Crystals that contain silicon and their calculated electronic permittivity and band gap

The electronic permittivity and band gap of 8 crystals that contain silicon, calculated at the r2SCAN level with the unnamed plane-wave code, are listed in the table. Structural relaxation was performed separately, using PBEsol, before the properties were computed. Mean atomic masses were obtained from the formulae rather than from the calculations.

| crystal | structure | mean atomic mass (u) | electronic relative permittivity | band gap (eV) |
|---|---|---|---|---|
| SiC | zinc blende | 20.05 | 6.52 | 1.72 |
| Mg3Si2GeP3N3 | P31m | 28.05 | 6.67 | 1.97 |
| Si2Ge3SnN8 | C2 | 36.06 | 5.20 | 2.40 |
| ZrSi3Ge2N8 | Pm | 30.91 | 4.84 | 2.94 |
| ZrHf2Si3N8 | P1 | 46.04 | 6.21 | 3.10 |
| Hf3Si3N8 | R3 | 52.27 | 6.07 | 3.22 |
| Si3Ge3N8 | Pm | 29.59 | 4.38 | 3.81 |
| MgSiN2 | I-42d | 20.10 | 4.17 | 4.06 |

With 6.67, the electronic permittivity of Mg3Si2GeP3N3 is the highest in the set. The lowest electronic permittivity, 4.17, is calculated for MgSiN2. As a general tendency, crystals whose electronic permittivity is higher have a smaller band gap. This tendency is not followed by ZrHf2Si3N8 and Si2Ge3SnN8. Although the electronic permittivity of ZrHf2Si3N8 is higher (6.21 against 5.20), its band gap of 3.10 eV is larger than the 2.40 eV of Si2Ge3SnN8.